The following values are calculated, not measured: formation energy, net spin moment per atom outside the frozen 4f shells and volume per atom for 14 crystals of space group P-6, obtained with PBE in VASP. Unlike the other columns, the mean atomic mass is taken from the formula rather than from any calculation.

```
crystal      formation energy (eV/atom)  net moment per atom, without frozen 4f (μB)  mean atomic mass (u)  volume per atom (Å³)
Ho2Ni12P7                         -0.78                                        0.000                  59.6                 12.33
Nd2Fe12P7                         -0.67                                        0.046                  56.0                 12.39
Pr2Co12P7                         -0.74                                        0.257                  57.4                 12.42
Tm2Mn12P7                         -0.72                                        0.759                  57.8                 12.65
Er2Mn12P7                         -0.71                                        0.760                  57.6                 12.69
Pr2Ni12P7                         -0.74                                        0.000                  57.3                 12.82
Ho2V6Ni6P7                        -0.84                                        0.147                  57.4                 13.17
Pr2Mn9Cr3P7                       -0.59                                        0.522                  54.7                 13.53
Tm2Ni12As7                        -0.52                                        0.000                  74.6                 13.70
Dy2Ni12As7                        -0.53                                        0.000                  74.0                 13.81
Tb2Ni12As7                        -0.54                                        0.000                  73.6                 13.85
PrNdNi12As7                       -0.53                                        0.000                  72.1                 14.20
Pr2Ni12As7                        -0.52                                        0.000                  71.9                 14.24
Nd2Fe3Cu9P7                       -0.37                                        0.376                  59.3                 14.25
```

Ho2Ni12P7 shows the smallest volume per atom (12.33 Å³), and Nd2Fe3Cu9P7 the largest (14.25 Å³). As a rule, though not without exceptions, a higher formation energy goes together with a larger volume per atom in this table. One departure from the trend: Nd2Fe12P7 has a higher formation energy than Ho2V6Ni6P7 (-0.67 eV/atom versus -0.84 eV/atom), while its volume per atom is smaller (12.39 Å³ versus 13.17 Å³). The 9 crystals that contain phosphorus have a mean volume per atom of 12.92 Å³, against 13.96 Å³ for the others.